## Table of formation energy and lattice parameter a for crystals of space group R3m that contain selenium

Calculated values, PBE+D3(BJ) in ABINIT 10.8.3: formation energy and lattice parameter a for 8 crystals of space group R3m that contain selenium, one row per crystal.

| crystal | formation energy (eV/atom) | a (Å) |
|---|---|---|
| Al2SeS | -0.78 | 3.6361 |
| In2SeS | -0.53 | 3.9571 |
| Ga4TeSe2S | -0.51 | 3.8150 |
| InSe | -0.48 | 4.0354 |
| InSbTeSe2 | -0.29 | 4.1150 |
| BiSbTeSe2 | -0.25 | 4.1680 |
| BiSbTe2Se | -0.25 | 4.2474 |
| SbAsTe2Se | -0.12 | 4.0729 |

The lattice parameter a and the formation energy tend to rise together in this table, although a few rows break the pattern. I note BiSbTeSe2 as an exception. Against SbAsTe2Se, it has the larger lattice parameter a (4.1680 Å against 4.0729 Å), while its formation energy is lower (-0.25 eV/atom against -0.12 eV/atom). I get the lowest formation energy for Al2SeS (-0.78 eV/atom) and the highest formation energy for SbAsTe2Se (-0.12 eV/atom).